### Crystals that contain lead: Debye temperature and volume per atom

The table below holds 8 crystals that contain lead. Its columns give the Debye temperature and volume per atom. The values come from calculations with PBE in VASP 6.6.1.

```
crystal                    elastic Debye temperature (K)  volume per atom (Å³)
BaTi2PbO6 (Fm-3m)                                  531.8                 12.81
Si2PbN4 (I-42d)                                    520.1                 12.05
Ca2ZrPbO6 (P4/mmm)                                 473.3                 14.67
MoPbO3 (cubic perovskite)                          331.8                 13.02
YPbPO (P4/mmm)                                     296.1                 20.98
BaPbF4 (R-3m)                                      240.8                 19.28
Pb4Se3S (Pm-3m)                                    200.4                 29.40
CdPbTeSe (R3m)                                     171.4                 29.25
```

- The volume per atom is largest for Pb4Se3S (29.40 Å³). It is smallest for Si2PbN4 (12.05 Å³).
- A larger volume per atom usually means a lower Debye temperature in this table. The link is a tendency, not an exact one.
- An exception appears with BaTi2PbO6 and Si2PbN4. Of the two, BaTi2PbO6 has the larger volume per atom: 12.81 Å³ versus 12.05 Å³. Its Debye temperature, however, is higher: 531.8 K versus 520.1 K.

These results do not tell us which crystals can be made. Some of the crystals exist only on paper.